Data for crystals of space group P-1: calculated band gap and effective hole mass

The following data cover 9 crystals of space group P-1. For each, the table gives the band gap and effective hole mass, calculated with r2SCAN+D3(BJ) in VASP 6.6.1.

| crystal | band gap (eV) | hole mass (mₑ) |
|---|---|---|
| ZrHf3Se8 | 0.7 | 0.32 |
| Zr3Se2S4 | 0.9 | 0.73 |
| Sn3Se4S2 | 1.1 | 0.89 |
| PCl2 | 2.6 | 1.33 |
| H2Se6C7 | 1.0 | 1.33 |
| PBr2 | 2.2 | 1.46 |
| PH2SeC8F3 | 1.5 | 2.32 |
| CuSnH12N2O6 | 1.6 | 2.65 |
| Al2Ge4O11 | 2.9 | 3.29 |

As a rule, crystals with a larger band gap also have a larger effective hole mass, though the tendency is not strict. PCl2 and PH2SeC8F3 show an exception. The band gap is larger for PCl2 (2.6 eV, against 1.5 eV for PH2SeC8F3), yet the effective hole mass of PCl2 is smaller: 1.33 mₑ against 2.32 mₑ.